Below are the elastic constant C44, minimum optical phonon frequency and Young's modulus of 11 crystals that contain oxygen. The calculations used r2SCAN+rVV10 as implemented in the unnamed code.

| crystal | structure | C44 (GPa) | min. optical phonon at Γ (cm⁻¹) | Young's modulus (GPa) |
|---|---|---|---|---|
| ScAlGa2O6 | P-6m2 | 88.9 | 59.4 | 161.0 |
| PbSb2O6 | R3 | 50.4 | 44.6 | 95.4 |
| Lu2Hf2O7 | Fd-3m | 95.8 | 25.4 | 264.6 |
| BaPbO2 | R-3m | 11.4 | −152.6 | 40.8 |
| ZrTiPb2O6 | P4mm | 37.9 | −30.5 | 137.7 |
| WMoO4 | P-6m2 | 13.7 | 27.9 | 165.3 |
| Ca4P2O | I4/mmm | 44.2 | 109.8 | 119.9 |
| MgBe3O4 | I-42m | 153.8 | 352.3 | 270.4 |
| AlInCu2O4 | P-3m1 | 26.1 | 51.0 | 141.4 |
| TaAlPb2O6 | Fm-3m | 120.5 | 32.3 | 265.6 |
| BaO2 | I4/mmm | 31.1 | 178.9 | 106.7 |

There is a tendency for the elastic constant C44 to be higher when the Young's modulus is higher. WMoO4 and PbSb2O6 go against this tendency. WMoO4 has the higher Young's modulus (165.3 GPa against 95.4 GPa), yet its elastic constant C44 is lower: 13.7 GPa against 50.4 GPa. Of all entries, MgBe3O4 has the highest Young's modulus (270.4 GPa) and BaPbO2 the lowest Young's modulus (40.8 GPa). A negative frequency in the table stands for an imaginary frequency. It means that the structure is not stable in this form.